# Calculated Young's modulus, band gap, Debye temperature and longitudinal speed of sound of crystals of space group Imm2 that contain antimony

Listed below are 9 crystals of space group Imm2 that contain antimony with their Young's modulus, band gap, Debye temperature and longitudinal speed of sound, all calculated with PBEsol using VASP.

```
crystal    Young's modulus (GPa)  band gap (eV)  elastic Debye temperature (K)  longitudinal speed of sound (km/s)
B5SbAs2P2                 291.61           0.31                            707                               8.082
Al2GaSbP2                 100.34           0.67                            381                               5.817
Al3SbAs2                   89.58           0.96                            340                               5.348
Al3Sb2As                   80.50           0.95                            307                               4.975
TaNbSb2                   165.82           0.00                            300                               4.684
AlGaInSb3                  66.78           0.19                            238                               4.027
In3SbAsP                   64.59           0.00                            231                               4.000
Ga3In2Sb5                  65.25           0.00                            226                               3.807
In3Sb2As                   57.57           0.00                            207                               3.667
```

Crystals that contain aluminium, 4 in number, have a mean band gap of 0.69 eV, while the rest average 0.06 eV. Most crystals with a larger band gap also show a higher Debye temperature. Compared with B5SbAs2P2, Al3SbAs2 goes against the tendency. Its band gap is larger (0.96 eV against 0.31 eV), but its Debye temperature is lower (340 K against 707 K).